**Calculated lattice parameter b, minimum direct gap and mean nearest-neighbour distance of crystals of space group Pm that contain selenium**

For 7 crystals of space group Pm that contain selenium I have computed the lattice parameter b, minimum direct gap and mean nearest-neighbour distance with PBE+D3(BJ), using CP2K 2026.2. The results are collected in the table below.

| crystal | b (Å) | minimum direct gap (eV) | mean nearest-neighbour distance (Å) |
|---|---|---|---|
| In4SeS3 | 4.0168 | 1.4 | 2.564 |
| Zn3HgSe4 | 4.0726 | 0.4 | 2.478 |
| Zn4Te2SeS | 4.1131 | 0.3 | 2.447 |
| BiSb3Te2Se4 | 4.1615 | 0.2 | 2.873 |
| Sb4Te4SeS | 4.1961 | 0.3 | 2.923 |
| Cd4TeSeS2 | 4.3092 | 0.3 | 2.589 |
| Cd3HgSe4 | 4.3445 | 0.1 | 2.655 |

The largest lattice parameter b in the table belongs to Cd3HgSe4 and the smallest to In4SeS3. On the whole, crystals with a larger minimum direct gap have a smaller lattice parameter b, although there are exceptions. Consider Cd4TeSeS2 and BiSb3Te2Se4. The minimum direct gap is 0.3 eV for Cd4TeSeS2 and 0.2 eV for BiSb3Te2Se4, so Cd4TeSeS2 has the larger minimum direct gap. Its lattice parameter b, however, is larger: 4.3092 Å, as against 4.1615 Å.